Using the unnamed code with PBE, density and volume per atom were calculated for 9 crystals that contain nitrogen. The table gives the results. The column for mean atomic mass is taken from the formula of each crystal.

```
crystal           density (g/cm³)  mean atomic mass (u)  volume per atom (Å³)
B3N (P-4m2)                  2.86                    12                  6.73
Al3BN2 (P3m1)                2.80                    20                 11.82
Ti2BN3 (P-62m)               3.04                    25                 13.53
Al3InN4 (Pm-3m)              5.32                    31                  9.83
ZrTi3N4 (P4/mmm)             5.84                    36                 10.34
Fe4N (Pm-3m)                 7.27                    47                 10.85
Ca2Ge3N (P4/mmm)             3.48                    52                 24.79
Ta2N (P-31m)                15.45                   125                 13.47
Hf4N (P2/m)                 12.96                   146                 18.66
```

Broadly, where the density is higher, the mean atomic mass is higher too. ZrTi3N4 and Ca2Ge3N go against this: ZrTi3N4 has the higher density (5.84 g/cm³ against 3.48 g/cm³), yet its mean atomic mass is lower, 36 u against 52 u. Why Ca2Ge3N is less dense than ZrTi3N4 despite heavier atoms: more room per atom. Each atom takes 24.79 Å³ in Ca2Ge3N and 10.34 Å³ in ZrTi3N4. With density equal to mean atomic mass over volume per atom, this is the reason.